I calculated the Fermi velocity and formation energy of 11 crystals that contain gold with r2SCAN+SOC, using the unnamed plane-wave code, and collected the results in the following table.

| crystal | mean Fermi velocity (×10⁵ m/s) | formation energy (eV/atom) |
|---|---|---|
| AgAu (Pmmn) | 11.679 | -0.06 |
| CuAuSn2 (P-3m1) | 11.644 | -0.09 |
| AuSn (NiAs type) | 11.334 | -0.14 |
| AuPb (NiAs type) | 10.430 | -0.06 |
| AuPdSn2 (P-3m1) | 10.015 | -0.33 |
| MgAuSn (half-Heusler) | 9.814 | -0.50 |
| InAuSn2 (P-3m1) | 9.252 | -0.05 |
| AuSi (NiAs type) | 8.529 | 0.18 |
| Au3Pt (I4/mmm) | 8.356 | 0.03 |
| InAuTe2 (R-3m) | 7.132 | -0.18 |
| La2CuAu (P4/mmm) | 4.566 | -0.49 |

The Fermi velocity ranged from 4.566 ×10⁵ m/s for La2CuAu to 11.679 ×10⁵ m/s for AgAu. No clear relation between Fermi velocity and formation energy could be seen in this table.